**The effective electron mass, volume per atom and density of crystals that contain germanium**

For 6 crystals that contain germanium we compute the effective electron mass, volume per atom and density with LDA, using CP2K, and collect the results in the table below.

```
crystal,electron mass (mₑ),volume per atom (Å³),density (g/cm³)
Si3Ge2SnN8 (Pm),0.40,11.64,4.7
SiGe5N8 (R-3m),0.37,9.35,6.4
Si13Ge (R3),0.26,19.70,2.6
Ge5SnN8 (Pm),0.26,12.53,5.6
SiGe4SnN8 (Pm),0.31,12.19,5.3
SiGe (P-3m1),0.22,20.60,4.1
```

On the whole, the volume per atom falls as the density rises, although the trend admits exceptions. One exception concerns Ge5SnN8 and Si3Ge2SnN8: Ge5SnN8 has the higher density, 5.6 g/cm³ compared with 4.7 g/cm³, but its volume per atom, 12.53 Å³, is larger than the 11.64 Å³ of Si3Ge2SnN8. What makes Ge5SnN8 denser than Si3Ge2SnN8, in spite of its larger volume per atom, is the mean atomic mass. It amounts to 42.4 u for Ge5SnN8 and to 32.9 u for Si3Ge2SnN8. SiGe5N8 shows the highest density in the table (6.4 g/cm³), while Si13Ge shows the lowest (2.6 g/cm³).